A table of density of states near the Fermi level and formation energy for crystals of three elements

The table below lists the density of states near the Fermi level and formation energy of 11 crystals of three elements, all calculated with PBE in SIESTA 5.4.2.

```
crystal            DOS within 0.2 eV of the Fermi level (states/eV per atom)  formation energy (eV/atom)
IrRuO3 (R3c)                                                            0.44                      -0.617
LaCd2Ge2 (P-3m1)                                                        0.48                      -0.352
YAl3Te4 (I422)                                                          0.55                      -0.375
Zr2NbO6 (Immm)                                                          0.65                      -3.146
ZrCuSn2 (P4/nmm)                                                        0.51                      -0.288
TaMo2Si6 (C222)                                                         0.30                      -0.454
CuAuGe2 (P-3m1)                                                         0.35                       0.115
Ti2SiGe (C2/m)                                                          0.56                      -0.486
NbSiC2 (P6_3mc)                                                         0.43                       0.105
Ta2Nb3P5 (R-3m)                                                         0.69                      -0.574
Cr2CoPb (Heusler)                                                       0.81                       0.678
```

Looking down the column, Cr2CoPb has the highest formation energy in the table (0.678 eV/atom), while Zr2NbO6 has the lowest (-3.146 eV/atom). It is worth checking whether density of states near the Fermi level and formation energy are related. For these crystals, no clear link can be seen. If we average separately, the 3 crystals that contain niobium reach a mean formation energy of -1.205 eV/atom, and the rest reach -0.222 eV/atom.